### A table of band gap and effective electron mass for crystals of three elements

For this table we took 13 crystals of three elements and ran mBEEF calculations in VASP to get their band gap and effective electron mass. The geometries came from an earlier relaxation with HSE06. Mean atomic mass was taken straight from the formula rather than from the calculations.

| crystal | band gap (eV) | electron mass (mₑ) | mean atomic mass (u) |
|---|---|---|---|
| InAgO2 (R-3m) | 0.695 | 0.315 | 64 |
| GaCuS2 (R-3m) | 1.108 | 0.337 | 49 |
| Mg2PN3 (Cmc2_1) | 4.572 | 0.403 | 20 |
| LuNbO4 (I4_1/a) | 4.265 | 2.185 | 55 |
| GaAgO2 (R-3m) | 0.999 | 0.340 | 52 |
| ScCuS2 (R-3m) | 1.756 | 0.846 | 43 |
| AlCuS2 (R-3m) | 2.105 | 0.415 | 39 |
| ScNbO4 (I4_1/a) | 3.896 | 1.898 | 34 |
| YCuS2 (R-3m) | 2.454 | 0.752 | 54 |
| Si3Sn3N8 (C2) | 1.740 | 0.264 | 39 |
| CuInS2 (R-3m) | 1.570 | 0.243 | 61 |
| AgSbS (Pnma) | 0.472 | 0.094 | 87 |
| NbBiO4 (I4_1/a) | 3.219 | 1.003 | 61 |

As a tendency rather than a strict rule, the crystals with the larger effective electron masses also had the larger band gaps. An exception we marked was GaAgO2. Its effective electron mass of 0.340 mₑ was larger than the 0.264 mₑ of Si3Sn3N8, but its band gap of 0.999 eV came out smaller than the 1.740 eV of Si3Sn3N8. ScCuS2 and Mg2PN3 broke the pattern too: ScCuS2 had the larger effective electron mass, 0.846 mₑ against 0.403 mₑ, yet its band gap was smaller, 1.756 eV against 4.572 eV. For band gap, the range ran from 0.472 eV for AgSbS up to 4.572 eV for Mg2PN3. Averaged over the 3 crystals that contain niobium, the band gap came to 3.793 eV, and over the rest to 1.747 eV.